The table lists the calculated maximum gap near the Fermi level, substitution energy and maximum atomic spin moment of 11 strontium-doped crystals, obtained with r2SCAN in VASP 6.6.1.

<table>
<tr><th>crystal</th><th>crystal structure</th><th>defect</th><th>max. gap near the Fermi level (eV)</th><th>substitution energy (eV)</th><th>max. spin moment of an atom (μB)</th></tr>
<tr><td>K2PdCl4</td><td>P4/mmm</td><td>Sr-doped, cell of 28 atoms</td><td>2.0</td><td>-1.90</td><td>0.172</td></tr>
<tr><td>KPd2O3</td><td>R-3m</td><td>Sr-doped, cell of 48 atoms</td><td>0.2</td><td>-1.87</td><td>0.204</td></tr>
<tr><td>InGaZnO4</td><td>R3m</td><td>Sr-doped, cell of 28 atoms</td><td>1.9</td><td>0.05</td><td>0.078</td></tr>
<tr><td>Sc2Si2O7</td><td>C2/m</td><td>Sr-doped, cell of 33 atoms</td><td>4.9</td><td>4.06</td><td>0.232</td></tr>
<tr><td>La2O3</td><td>P-3m1</td><td>Sr-doped, cell of 30 atoms</td><td>4.3</td><td>4.12</td><td>0.087</td></tr>
<tr><td>YClO</td><td>P4/nmm</td><td>Sr-doped, cell of 24 atoms</td><td>5.5</td><td>4.14</td><td>0.128</td></tr>
<tr><td>LaYO3</td><td>R32</td><td>Sr-doped, cell of 30 atoms</td><td>4.4</td><td>4.42</td><td>0.122</td></tr>
<tr><td>LaNbO4</td><td>C2/c</td><td>Sr-doped, cell of 24 atoms</td><td>4.6</td><td>4.44</td><td>0.078</td></tr>
<tr><td>Y2Si2O7</td><td>C2/m</td><td>Sr-doped, cell of 33 atoms</td><td>5.3</td><td>4.57</td><td>0.233</td></tr>
<tr><td>LaY2AlO6</td><td>R3</td><td>Sr-doped, cell of 30 atoms</td><td>4.5</td><td>4.58</td><td>0.134</td></tr>
<tr><td>YTaO4</td><td>P2/c</td><td>Sr-doped, cell of 24 atoms</td><td>4.5</td><td>4.90</td><td>0.086</td></tr>
</table>

Averaged over the 4 crystals that contain lanthanum, the maximum atomic spin moment is 0.105 μB. The remaining crystals average 0.162 μB. In this set, the maximum atomic spin moment does not follow the maximum gap near the Fermi level in any clear way.